Calculated values of density, volume per atom and band gap for a set of crystals of space group P4_2/nmc

This table collects 10 crystals of space group P4_2/nmc. Their density, volume per atom and band gap were calculated with VASP at the PBEsol level. The mean atomic mass column needs no calculation of its own, since the formula fixes it.

```
crystal	density (g/cm³)	volume per atom (Å³)	band gap (eV)	mean atomic mass (u)
HfSe2	8.14	22.88	0.00	112
Cd3As2	6.35	25.48	0.00	97
Zn3As2	5.76	19.96	0.00	69
Zn3P2	4.79	17.89	0.25	52
ZrS2	4.29	20.03	0.71	52
Mg3As2	3.12	23.69	1.19	45
TiO2	4.57	9.67	2.40	27
CsScCl4	2.37	37.27	4.57	53
CsClO4	3.26	19.71	5.66	39
NaBH4	1.19	8.77	6.00	6
```

Crystals with a larger band gap tend to have a lower density, though not in every case. One exception is TiO2. Its band gap is larger than that of ZrS2 (2.40 eV against 0.71 eV), yet its density is higher (4.57 g/cm³ against 4.29 g/cm³). If you split the table, the 3 crystals that contain arsenic come to a mean band gap of 0.40 eV, compared with 2.80 eV for the rest.